## The net spin moment per atom and density of states near the Fermi level of films that contain germanium

The table below lists the net spin moment per atom and density of states near the Fermi level of 6 films that contain germanium. I calculated all values with LDA in GPAW. The atomic positions and cells had been relaxed with PBE before I ran these calculations.

```
crystal,crystal structure,film,net moment per atom (μB),DOS within 0.2 eV of the Fermi level (states/eV per atom)
CoGe(110),CsCl type,10.4 Å,0.2,0.81
Fe3Si2Ge(10-10),–,"7 Å, Ge at the surface",0.4,1.09
CoNi2Ge3(010),–,"10 Å, Co at the surface",0.0,0.58
Fe3Ge(111),Cu3Au type,10.5 Å,1.6,0.72
FeGe(10-10),P6/mmm,10.0 Å,0.8,0.76
LaMn2Ge2(101),I4/mmm,11.4 Å,0.9,0.82
```

I looked for a link between the density of states near the Fermi level and the net spin moment per atom in these crystals and did not find a clear one. Fe3Ge(111) has the largest net spin moment per atom here (1.6 μB), while CoNi2Ge3(010) sits at the other end with 0.0 μB. With a density of states near the Fermi level of 0.81 states/eV per atom for CoGe(110) and 0.82 states/eV per atom for LaMn2Ge2(101), the two are nearly alike in that respect. Their net spin moments per atom, 0.2 μB and 0.9 μB, are not. The 3 crystals that contain iron have a mean net spin moment per atom of 0.9 μB, the others one of 0.4 μB.